### The Young's modulus, lattice parameter c, elastic constant C12 and density of crystals of the CdI2 type from calculation

Using UPET, I obtained the Young's modulus, lattice parameter c, elastic constant C12 and density of 7 crystals of the CdI2 type at the PET-OMat-S+D3(BJ) level. These calculated values are listed in the table.

| crystal | Young's modulus (GPa) | c (Å) | C12 (GPa) | density (g/cm³) |
|---|---|---|---|---|
| VI2 | 36.93 | 6.4650 | 15.61 | 5.51 |
| MgBr2 | 32.12 | 6.2371 | 19.59 | 3.88 |
| ZrSe2 | 70.85 | 6.0307 | 23.57 | 5.66 |
| VBr2 | 43.28 | 5.9909 | 18.31 | 4.71 |
| SnS2 | 57.16 | 5.8146 | 35.83 | 4.48 |
| VCl2 | 31.91 | 5.5574 | 10.04 | 3.24 |
| SiO2 | 162.89 | 4.4577 | 119.90 | 3.57 |

Of the crystals in the table, SiO2 has the highest Young's modulus, 162.89 GPa, and VCl2 has the lowest, 31.91 GPa. On the whole, the Young's modulus rises with the elastic constant C12: where the elastic constant C12 is higher, the Young's modulus is mostly higher too. This does not hold for MgBr2 and VI2. Although MgBr2 has the higher elastic constant C12 (19.59 GPa against 15.61 GPa), its Young's modulus (32.12 GPa) is lower than that of VI2 (36.93 GPa). Splitting the table, the 3 crystals that contain vanadium average 37.37 GPa in Young's modulus, while the others average 80.75 GPa.